### Computed maximum atomic spin moment, change in volume per atom, distance to the site's neighbours and maximum gap near the Fermi level of point defects in crystals that contain hafnium

The table contains 8 point defects in crystals that contain hafnium together with their maximum atomic spin moment, change in volume per atom, distance to the site's neighbours and maximum gap near the Fermi level, which were calculated with r2SCAN in the unnamed plane-wave code.

```
crystal    crystal structure                      defect  max. spin moment of an atom (μB)  change in volume (%)  mean distance to neighbours (Å)  max. gap near the Fermi level (eV)
HfSn3S8                 R-3m  Sb-doped, cell of 48 atoms                               0.2                  1.66                            2.873                               0.287
HfO2                    Pbca   P-doped, cell of 48 atoms                               0.3                  3.02                            2.471                               2.221
ZrHf2TiO8                I-4  Sc-doped, cell of 24 atoms                               0.1                  0.15                            2.234                               3.795
Hf3N4                  I-43d  Cr-doped, cell of 28 atoms                               2.0                 −0.44                            2.298                               0.557
HfNb3O6                  R-3  La-doped, cell of 40 atoms                               0.1                  2.84                            2.341                               1.075
Hf3Ge3N8                Imm2                     3.12% C                               0.4                  0.61                            2.165                               0.936
Zr2HfTiO8              I-42m   P-doped, cell of 24 atoms                               0.4                  9.10                            2.374                               0.997
Hf2CN4                 P-3m1  Bi-doped, cell of 28 atoms                               0.1                  2.56                            2.234                               2.243
```

Sc-doped ZrHf2TiO8 had the largest maximum gap near the Fermi level of all the crystals, 3.795 eV, whereas the maximum gap near the Fermi level of Sb-doped HfSn3S8 was the smallest, 0.287 eV. Crystals with a larger maximum gap near the Fermi level tended to have a smaller maximum atomic spin moment. This did not hold for P-doped Zr2HfTiO8 and Sb-doped HfSn3S8. The maximum gap near the Fermi level of P-doped Zr2HfTiO8 was larger, 0.997 eV against 0.287 eV, yet its maximum atomic spin moment was larger, 0.4 μB against 0.2 μB. Splitting the table into the 4 crystals that contain oxygen and the rest gave a mean maximum gap near the Fermi level of 2.022 eV for the first group and 1.006 eV for the second.